This table collects calculated density of states near the Fermi level, mean nearest-neighbour distance and formation energy for 11 crystals that contain tin. The calculations used PBE and were carried out in VASP. Mean atomic masses are taken from the chemical formulas, not from the calculations.

```
crystal            DOS within 0.2 eV of the Fermi level (states/eV per atom)  mean nearest-neighbour distance (Å)  formation energy (eV/atom)  mean atomic mass (u)
In2AuSn (P-3m1)                                                          0.5                                 2.94                      -0.040                 136.3
LaGeSn (I-4m2)                                                           0.4                                 2.88                      -0.601                 110.1
HfSnSe4 (R-3m)                                                           0.4                                 2.80                      -0.597                 102.2
Li4InAuSn2 (R-3m)                                                        0.3                                 2.79                      -0.383                  72.1
Au3Pd3Sn2 (R-3m)                                                         0.4                                 2.78                      -0.247                 143.4
Ta2GeSn (P3m1)                                                           1.3                                 2.76                       0.619                 138.3
Cu6AuSn (P4/mmm)                                                         0.3                                 2.69                       0.003                  87.1
NiCu3Ag2Sn2 (R3m)                                                        0.3                                 2.65                       0.083                  87.8
Zn3Ni3Sn2 (Pmm2)                                                         0.4                                 2.57                      -0.045                  76.2
GaFe6Sn (P-6m2)                                                          0.6                                 2.52                      -0.024                  65.4
CaLaSn2O6 (R32)                                                          0.1                                 2.20                      -2.256                  51.2
```

As a rule, the mean atomic mass rises as the mean nearest-neighbour distance rises, although individual crystals deviate. One exception is LaGeSn compared with Au3Pd3Sn2. Its mean nearest-neighbour distance of 2.88 Å exceeds the 2.78 Å of Au3Pd3Sn2, while its mean atomic mass of 110.1 u is lower than the 143.4 u of Au3Pd3Sn2. A further case concerns HfSnSe4 and Ta2GeSn. Here HfSnSe4 has the larger mean nearest-neighbour distance, 2.80 Å against 2.76 Å for Ta2GeSn, and its mean atomic mass (102.2 u) is still lower than that of Ta2GeSn (138.3 u). At 2.94 Å, the mean nearest-neighbour distance of In2AuSn is the largest in the set. The mean nearest-neighbour distance of CaLaSn2O6, 2.20 Å, is the smallest.